# Formation energy, lattice parameter c, longitudinal speed of sound and transverse speed of sound for crystals of the WC type

This table holds calculated formation energy, lattice parameter c, longitudinal speed of sound and transverse speed of sound for 7 crystals of the WC type. The method is PBE, and the program is the unnamed code.

| crystal | formation energy (eV/atom) | c (Å) | longitudinal speed of sound (km/s) | transverse speed of sound (km/s) |
|---|---|---|---|---|
| CaEu | 0.00 | 6.466 | 2.625 | 1.474 |
| HfMn | 0.27 | 4.494 | 3.549 | 1.668 |
| AlSn | 0.20 | 3.208 | 3.860 | 1.908 |
| WN | -0.07 | 2.902 | 6.122 | 3.224 |
| MoN | -0.30 | 2.850 | 7.976 | 4.311 |
| NbN | -1.14 | 2.882 | 8.583 | 5.124 |
| VN | -1.16 | 2.646 | 10.406 | 6.439 |

The formation energy is highest for HfMn, at 0.27 eV/atom, and lowest for VN, at -1.16 eV/atom. Crystals with a higher formation energy mostly have a lower longitudinal speed of sound. Compare HfMn with CaEu. With 0.27 eV/atom, HfMn has the higher formation energy (against 0.00 eV/atom), yet its longitudinal speed of sound of 3.549 km/s is higher than the 2.625 km/s of CaEu. For the 4 crystals that contain nitrogen, the mean formation energy comes to -0.67 eV/atom. The remaining crystals give 0.16 eV/atom.